Table of change in volume per atom, substitution energy and distance to the site's neighbours for tantalum-doped crystals

Listed here are 14 tantalum-doped crystals together with their change in volume per atom, substitution energy and distance to the site's neighbours, each obtained from a MACE-MPA-0 calculation in MACE 0.3.16.

```json
[
  {"crystal": "ThGa2", "crystal structure": "P6/mmm", "defect": "Ta-doped, cell of 24 atoms", "change in volume (%)": -3.29, "substitution energy (eV)": 3.288, "mean distance to neighbours (Å)": 3.15},
  {"crystal": "ZrTi2N3", "crystal structure": "P-3m1", "defect": "Ta-doped, cell of 24 atoms", "change in volume (%)": -1.26, "substitution energy (eV)": 1.236, "mean distance to neighbours (Å)": 2.21},
  {"crystal": "HfPtSi", "crystal structure": "Pnma", "defect": "Ta-doped, cell of 24 atoms", "change in volume (%)": -1.00, "substitution energy (eV)": 1.129, "mean distance to neighbours (Å)": 3.02},
  {"crystal": "ZnS", "crystal structure": "zinc blende", "defect": "Ta-doped, cell of 54 atoms", "change in volume (%)": 0.05, "substitution energy (eV)": 2.105, "mean distance to neighbours (Å)": 2.33},
  {"crystal": "Zr2Ti3", "crystal structure": "Cm", "defect": "Ta-doped, cell of 30 atoms", "change in volume (%)": 0.06, "substitution energy (eV)": 0.215, "mean distance to neighbours (Å)": 2.99},
  {"crystal": "TiAu2", "crystal structure": "I4/mmm", "defect": "Ta-doped, cell of 27 atoms", "change in volume (%)": 0.14, "substitution energy (eV)": 1.349, "mean distance to neighbours (Å)": 2.86},
  {"crystal": "Ti2Cu", "crystal structure": "I4/mmm", "defect": "Ta-doped, cell of 27 atoms", "change in volume (%)": 0.21, "substitution energy (eV)": 0.335, "mean distance to neighbours (Å)": 2.83},
  {"crystal": "TiSi2", "crystal structure": "Cmcm", "defect": "Ta-doped, cell of 30 atoms", "change in volume (%)": 0.29, "substitution energy (eV)": 0.511, "mean distance to neighbours (Å)": 2.69},
  {"crystal": "W", "crystal structure": "bcc", "defect": "Ta-doped, cell of 32 atoms", "change in volume (%)": 0.45, "substitution energy (eV)": -0.500, "mean distance to neighbours (Å)": 2.77},
  {"crystal": "WSi2", "crystal structure": "I4/mmm", "defect": "Ta-doped, cell of 27 atoms", "change in volume (%)": 0.51, "substitution energy (eV)": -0.150, "mean distance to neighbours (Å)": 2.63},
  {"crystal": "TiMo", "crystal structure": "CsCl type", "defect": "Ta-doped, cell of 32 atoms", "change in volume (%)": 0.63, "substitution energy (eV)": 0.318, "mean distance to neighbours (Å)": 2.81},
  {"crystal": "Hf2Nb3WN6", "crystal structure": "P3m1", "defect": "Ta-doped, cell of 48 atoms", "change in volume (%)": 0.66, "substitution energy (eV)": -2.386, "mean distance to neighbours (Å)": 2.17},
  {"crystal": "Ir", "crystal structure": "fcc", "defect": "Ta-doped, cell of 27 atoms", "change in volume (%)": 1.07, "substitution energy (eV)": -2.064, "mean distance to neighbours (Å)": 2.72},
  {"crystal": "Cu2ZnSnS4", "crystal structure": "I-4", "defect": "Ta-doped, cell of 40 atoms", "change in volume (%)": 1.78, "substitution energy (eV)": 0.895, "mean distance to neighbours (Å)": 2.32}
]
```

Among these crystals, Ta-doped ThGa2 has the highest substitution energy, at 3.288 eV, and Ta-doped Hf2Nb3WN6 the lowest, at -2.386 eV. As a rule, though with some exceptions, the crystals with the higher substitution energies have the smaller changes in volume per atom. Ta-doped Cu2ZnSnS4 goes against this trend. Its substitution energy is higher than that of Ta-doped W, 0.895 eV against -0.500 eV. Yet its change in volume per atom is larger, 1.78 % against 0.45 %. The tendency is broken again by Ta-doped TiSi2 and Ta-doped Zr2Ti3. With 0.511 eV, the substitution energy of Ta-doped TiSi2 is higher than the 0.215 eV of Ta-doped Zr2Ti3, whereas its change in volume per atom is larger, at 0.29 % compared with 0.06 %. The 3 crystals that contain tungsten have a mean substitution energy of -1.012 eV, and the others one of 0.847 eV.